### Maximum zone-centre phonon frequency without LO shift and volume per atom computed for crystals of space group P4/mmm that contain oxygen

Here are 9 crystals of space group P4/mmm that contain oxygen with their maximum zone-centre phonon frequency without LO shift and volume per atom. The values were calculated with PBEsol, using Quantum ESPRESSO 7.5. The mean atomic mass is not a result of the calculations. It follows directly from the formula.

| crystal | max. phonon at Γ, no LO shift (cm⁻¹) | volume per atom (Å³) | mean atomic mass (u) |
|---|---|---|---|
| BaCa2PbO | 302.2 | 25.86 | 88.14 |
| Mg2SO | 480.8 | 13.78 | 24.17 |
| BaSrHf2O6 | 811.1 | 14.12 | 67.79 |
| YBi2IO4 | 519.0 | 18.01 | 87.22 |
| Ba2TiNbO6 | 665.3 | 13.11 | 51.14 |
| SrNb2O6 | 855.6 | 13.62 | 41.05 |
| LiGaO2 | 671.9 | 8.33 | 27.17 |
| SrAuO2 | 560.8 | 14.80 | 79.15 |
| BaTi2PbO6 | 684.4 | 12.32 | 53.63 |

The volume per atom is largest for BaCa2PbO (25.86 Å³) and smallest for LiGaO2 (8.33 Å³). The mean atomic mass and the volume per atom mostly move together in this table, with a higher mean atomic mass usually meaning a larger volume per atom. The tendency does not hold for BaTi2PbO6 and Mg2SO. Although BaTi2PbO6 has a higher mean atomic mass (53.63 u against 24.17 u), its volume per atom (12.32 Å³) is smaller than that of Mg2SO (13.78 Å³). Although BaCa2PbO and YBi2IO4 hardly differ in mean atomic mass (88.14 u, 87.22 u), they differ clearly in volume per atom (25.86 Å³, 18.01 Å³).